Calculated minimum direct gap, ionisation energy, electron affinity and surface energy of films with (110) faces

This table gives calculated values, not measured ones: the minimum direct gap, ionisation energy, electron affinity and surface energy of 13 films with (110) faces, obtained with LDA in CP2K 2026.2.

```
crystal       crystal structure    film  minimum direct gap (eV)  ionisation energy (eV)  electron affinity (eV)  surface energy (J/m²)
ZnO(110)            zinc blende  11.3 Å                      1.1                   6.278                    5.19                  1.233
BAs(110)            zinc blende  15.3 Å                      1.4                   5.221                    4.94                  1.883
ScAsO4(110)            I4_1/amd   7.1 Å                      3.3                   8.015                    4.72                  1.084
InAs(110)           zinc blende   6.5 Å                      0.8                   4.985                    4.68                  0.677
TiO2(110)              I4_1/amd   5.3 Å                      2.8                   7.487                    4.67                  1.343
CdSe(110)           zinc blende  10.8 Å                      1.2                   5.715                    4.55                  0.434
GaN(110)            zinc blende   8.0 Å                      1.7                   6.047                    4.51                  2.156
InAgSe2(110)              I-42d   4.3 Å                      1.9                   5.930                    4.19                  0.392
GaSb(110)           zinc blende   8.6 Å                      1.0                   4.651                    4.14                  0.645
InBi(110)           zinc blende   9.5 Å                      0.3                   4.373                    4.08                  0.401
PbS(110)              rock salt  12.5 Å                      0.8                   4.655                    3.81                  0.504
PbSnS2(110)              P4/mmm   5.9 Å                      1.3                   4.580                    3.25                  0.209
CsKO(110)          half-Heusler   9.3 Å                      1.1                   2.413                    1.38                  0.224
```

The ionisation energy ranges from 2.413 eV for CsKO(110) to 8.015 eV for ScAsO4(110). In general, the electron affinity rises with the ionisation energy, although not in every case. Counter to this tendency, the electron affinity of TiO2(110) (4.67 eV) is smaller than that of BAs(110) (4.94 eV), even though the ionisation energy of TiO2(110) is higher (7.487 eV vs 5.221 eV). Another exception involves GaN(110) and InAs(110). The ionisation energy of GaN(110) is higher than that of InAs(110), at 6.047 eV versus 4.985 eV, but its electron affinity of 4.51 eV is smaller than the 4.68 eV of InAs(110).